Surface energy and density of states near the Fermi level for a set of films that contain zinc

This entry covers 8 films that contain zinc. Their surface energy and density of states near the Fermi level were calculated with r2SCAN, using GPAW.

| crystal | crystal structure | film | surface energy (J/m²) | DOS within 0.2 eV of the Fermi level (states/eV per atom) |
|---|---|---|---|---|
| ZnRu2Ge(110) | P4/mmm | 8.4 Å | 1.7 | 1.18 |
| Na6ZnGe2(010) | C2/m | 10.4 Å | 0.5 | 0.20 |
| LiZn3(0001) | P6_3/mmc | 4.3 Å | 0.8 | 0.36 |
| ZnAl4Ni(100) | I422 | 15.1 Å | 1.2 | 0.34 |
| Zn2C(001) | P4_2/mnm | 4.9 Å | 1.7 | 0.51 |
| ZnNi(110) | P4/mmm | 5.7 Å | 1.8 | 0.50 |
| ZnGaAu(10-10) | P-62m | 18.8 Å | 0.9 | 0.33 |
| ScZn(110) | CsCl type | 11.7 Å | 1.5 | 0.89 |

Sorting by surface energy roughly sorts by density of states near the Fermi level in the same direction. The match is not exact. ZnNi(110) has a higher surface energy than ScZn(110), at 1.8 J/m² against 1.5 J/m². Yet its density of states near the Fermi level is lower, at 0.50 states/eV per atom against 0.89 states/eV per atom. ZnRu2Ge(110) has the highest density of states near the Fermi level in the table, at 1.18 states/eV per atom. Na6ZnGe2(010) has the lowest, at 0.20 states/eV per atom.